Crystals of three elements, with calculated effective hole mass and band gap

The table below lists effective hole mass and band gap for 8 crystals of three elements, calculated with vdW-DF-C09 in SIESTA 5.4.2. Structural relaxation had been carried out earlier with rev-vdW-DF2, not with the method of these calculations.

```
crystal   structure  hole mass (mₑ)  band gap (eV)
WMoO6        Pmc2_1           1.687           1.25
InBN2          Amm2           1.264           1.02
BSbN2          Amm2           1.577           0.93
Ga2PCl        P-6m2           0.992           0.82
Sn2SeS       Pmn2_1           0.251           0.65
MoTeSe           Cm           1.545           0.58
SnBi4Te7      P-3m1           0.074           0.36
GeBi2Te4        R3m           0.185           0.31
```

The largest effective hole mass in the table is that of WMoO6, at 1.687 mₑ, and the smallest is that of SnBi4Te7, at 0.074 mₑ. As a tendency, the crystals whose effective hole mass is larger also show a larger band gap. An exception is found in MoTeSe and Ga2PCl: the effective hole mass of MoTeSe is larger (1.545 mₑ against 0.992 mₑ), but its band gap of 0.58 eV is smaller than the 0.82 eV of Ga2PCl.